Lattice parameter a and minimum optical phonon frequency of crystals of space group P4mm that contain cobalt

For 13 crystals of space group P4mm that contain cobalt, the lattice parameter a and minimum optical phonon frequency below were calculated with PBEsol using VASP.

| crystal | a (Å) | min. optical phonon at Γ (cm⁻¹) |
|---|---|---|
| CoNiPdPt | 2.659 | 102.04 |
| Al3CoNiRu | 2.925 | 139.93 |
| Ti2Al3Co | 2.888 | 119.40 |
| TaAlCoCu | 2.815 | 136.43 |
| CdCoIrSi | 2.835 | 86.97 |
| TiAlCoIr | 3.005 | 153.41 |
| Al4CoRh2Ru | 2.942 | 100.68 |
| TaAlCoPt | 2.811 | 100.41 |
| NbAlCoIr | 2.838 | 138.48 |
| ScVMnCo | 2.926 | 114.32 |
| TiCoCu2 | 3.038 | 157.16 |
| CoNiSiGe | 3.150 | 160.25 |
| MnCdCoSi | 2.745 | 110.79 |

The minimum optical phonon frequency is highest for CoNiSiGe and lowest for CdCoIrSi, at 160.25 cm⁻¹ and 86.97 cm⁻¹. The minimum optical phonon frequency mostly follows the lattice parameter a, being higher in crystals whose lattice parameter a is larger. Al4CoRh2Ru and TaAlCoCu run against the tendency. Al4CoRh2Ru has the larger lattice parameter a, 2.942 Å against 2.815 Å, yet the lower minimum optical phonon frequency, 100.68 cm⁻¹ against 136.43 cm⁻¹. With almost equal lattice parameter a, 2.815 Å for TaAlCoCu and 2.811 Å for TaAlCoPt, the two differ clearly in minimum optical phonon frequency: 136.43 cm⁻¹ against 100.41 cm⁻¹.